### A table of effective hole mass, mean nearest-neighbour distance and density for crystals that contain hydrogen

Here are the effective hole mass, mean nearest-neighbour distance and density I calculated for 6 crystals that contain hydrogen, using optB88-vdW as implemented in CP2K.

```
crystal    structure  hole mass (mₑ)  mean nearest-neighbour distance (Å)  density (g/cm³)
CsKHCl          P4mm            1.30                                2.778             2.62
CaH2            Pnma            1.68                                2.277             2.00
CdH2O2         P-3m1            1.21                                1.252             4.74
SrH2            Pnma            3.49                                2.469             3.37
BaH2            Pnma            1.36                                2.666             4.17
Cs2PtH3F3       Fmm2            3.68                                2.081             5.06
```

No crystal in the table has an effective hole mass above that of Cs2PtH3F3, which is 3.68 mₑ, or below that of CdH2O2, which is 1.21 mₑ. Sorting the table by effective hole mass does not bring the density into any recognisable order.